Using r2SCAN as implemented in the unnamed plane-wave code, the mean nearest-neighbour distance, formation energy and density of 11 crystals of four elements were calculated. The results are shown below.

| crystal | mean nearest-neighbour distance (Å) | formation energy (eV/atom) | density (g/cm³) |
|---|---|---|---|
| LiGeBO4 (I-4) | 1.5866 | -2.2595 | 3.67 |
| AgSiBO4 (I-4) | 1.6244 | -2.2192 | 4.46 |
| ScGaAs2O8 (P-4) | 1.7165 | -1.9757 | 2.96 |
| AlGa3As2N2 (Cmm2) | 2.1033 | -0.3385 | 5.29 |
| Ba4MgZr5O15 (Cmmm) | 2.2279 | -3.4216 | 5.78 |
| Y3AlInN5 (Imm2) | 2.2860 | -1.2614 | 6.03 |
| AlAgSeS (I2_12_12_1) | 2.3721 | -0.8335 | 4.47 |
| Zn3Cd3Se2S4 (P3m1) | 2.4322 | -0.8457 | 4.83 |
| ZnHgTeS (P-4m2) | 2.5335 | -0.4327 | 6.54 |
| Al4AgAu2Pt (P2_1) | 2.5439 | -0.4837 | 9.94 |
| TaAgPtRu (F-43m) | 2.7336 | -0.1841 | 15.44 |

The mean nearest-neighbour distance ranges from 1.5866 Å for LiGeBO4 to 2.7336 Å for TaAgPtRu. Crystals with a larger mean nearest-neighbour distance mostly also have a higher density.

AlAgSeS goes against this trend. Its mean nearest-neighbour distance is larger than that of AlGa3As2N2, 2.3721 Å against 2.1033 Å. Yet its density is lower, 4.47 g/cm³ against 5.29 g/cm³. Likewise, Zn3Cd3Se2S4 has a larger mean nearest-neighbour distance than Ba4MgZr5O15 (2.4322 Å and 2.2279 Å), and yet the density of Zn3Cd3Se2S4, 4.83 g/cm³, is lower than that of Ba4MgZr5O15, 5.78 g/cm³.